Crystals that contain gallium: volume per atom and density

We calculated the volume per atom and density of 9 crystals that contain gallium with RPBE+D4, using VASP 6.6.1, and collect the values below. Unlike the other columns, the mean atomic mass comes from the formula and not from the calculations.

| crystal | structure | volume per atom (Å³) | density (g/cm³) | mean atomic mass (u) |
|---|---|---|---|---|
| GaN | rock salt | 9.3 | 7.50 | 42 |
| GaN | zinc blende | 11.2 | 6.20 | 42 |
| GaF | zinc blende | 22.5 | 3.27 | 44 |
| GaF | CsCl type | 17.3 | 4.25 | 44 |
| GaSb | zinc blende | 28.0 | 5.67 | 96 |
| GaP | zinc blende | 19.6 | 4.25 | 50 |
| GaP | wurtzite | 19.6 | 4.26 | 50 |
| ScGa3 | Cu3Au type | 16.3 | 6.47 | 64 |
| GaAs | wurtzite | 22.3 | 5.38 | 72 |

The volume per atom spans from 9.3 Å³ for GaN (rock salt) to 28.0 Å³ for GaSb. In most pairs of crystals, the one with the larger volume per atom also has the higher mean atomic mass. GaF (zinc blende) and ScGa3 go against this tendency. GaF (zinc blende) has the larger volume per atom (22.5 Å³ against 16.3 Å³), yet its mean atomic mass, 44 u, is lower than that of ScGa3, 64 u. For GaF (zinc blende) the volume per atom is 22.5 Å³ and the mean atomic mass 44 u. For GaAs the values are 22.3 Å³ and 72 u, close in the first and clearly different in the second.